**Distance to the site's neighbours and change in volume per atom of point defects in crystals that contain zinc**

For each of 14 point defects in crystals that contain zinc, the workflow calculated the distance to the site's neighbours and change in volume per atom with PET-MAD-S 1.6, using UPET 0.3.1. The results are collected in the following table.

| crystal | crystal structure | defect | mean distance to neighbours (Å) | change in volume (%) |
|---|---|---|---|---|
| Zn4Te3S | P-43m | 6.25% Cu | 2.51 | -0.81 |
| Zn4Cd2SeS5 | P3m1 | Ag-doped, cell of 36 atoms | 2.55 | -0.76 |
| ZnO | wurtzite | 5.56% Ga | 1.87 | -0.25 |
| ZnCdTe2 | P3m1 | Sb-doped, cell of 36 atoms | 2.72 | -0.16 |
| Na6ZnSn2 | C2/m | 12.5% Sb | 2.56 | -0.02 |
| ZnCd2Se3 | P3m1 | Al-doped, cell of 36 atoms | 2.47 | 0.26 |
| ZnAl2 | Immm | Ge-doped, cell of 27 atoms | 2.84 | 0.54 |
| ZnHgSeS | Cm | 12.5% Au, −3% biaxial strain in the (10-10) plane | 2.53 | 0.71 |
| ZnCd3S4 | P-43m | Se-doped, cell of 32 atoms | 2.58 | 0.83 |
| ZnCu | R-3m | Na-doped, +1.5% biaxial strain in the (111) plane, cell of 32 atoms | 2.66 | 0.85 |
| Mg3ZnS4 | Pm-3m | 8.33% In | 2.61 | 1.24 |
| ZnAu | CsCl type | 6.25% In | 2.85 | 1.42 |
| Zn2SeS | P3m1 | 16.7% Al | 2.38 | 1.85 |
| MgZn3O4 | P3m1 | Y-doped, cell of 32 atoms | 2.12 | 2.86 |

No clear connection between the change in volume per atom and the distance to the site's neighbours can be seen in these results. Of the crystals in the table, Y-doped MgZn3O4 has the largest change in volume per atom, at 2.86 %, and Zn4Te3S with 6.25% Cu the smallest change in volume per atom, at -0.81 %.